Crystals of space group Pmn2_1: calculated density, volume per atom and formation energy

Using UPET 0.3.1 at the PET-OMat-S level, we calculated the density, volume per atom and formation energy of 11 crystals of space group Pmn2_1. The results are tabulated below. The mean atomic mass column is taken from the formula rather than from the calculations.

| crystal | density (g/cm³) | volume per atom (Å³) | formation energy (eV/atom) | mean atomic mass (u) |
|---|---|---|---|---|
| HfTaSiGe | 10.814 | 17.664 | −0.3004 | 115.04 |
| NiPtGe2 | 10.715 | 15.461 | −0.3592 | 99.76 |
| NiPtSiGe | 10.074 | 14.608 | −0.4621 | 88.62 |
| PdRuGe2 | 9.332 | 15.692 | −0.3530 | 88.19 |
| Cu2PdSn | 9.679 | 15.107 | −0.2092 | 88.06 |
| HfNiSiGe | 9.063 | 15.477 | −0.4178 | 84.47 |
| Ge3Sn | 5.187 | 26.939 | 0.0325 | 84.15 |
| Ga2CoCu | 8.279 | 13.133 | −0.1206 | 65.48 |
| Cu3AsS4 | 4.396 | 18.596 | −0.2113 | 49.23 |
| Cu3PS4 | 4.157 | 17.470 | −0.2834 | 43.73 |
| SiCN2 | 3.090 | 9.149 | −0.0623 | 17.03 |

Sorting the table by density shows the mean atomic mass generally increasing as well, with some exceptions. Cu2PdSn and PdRuGe2 go against this tendency. Cu2PdSn has the higher density (9.679 g/cm³ against 9.332 g/cm³), yet its mean atomic mass is lower (88.06 u against 88.19 u).

Although the atoms of PdRuGe2 are heavier than those of Cu2PdSn, PdRuGe2 has the lower density, because its volume per atom of 15.692 Å³ exceeds the 15.107 Å³ of Cu2PdSn. The density ranges from 3.090 g/cm³ for SiCN2 to 10.814 g/cm³ for HfTaSiGe. The 6 crystals that contain germanium have a mean density of 9.197 g/cm³, compared with 5.920 g/cm³ for the rest.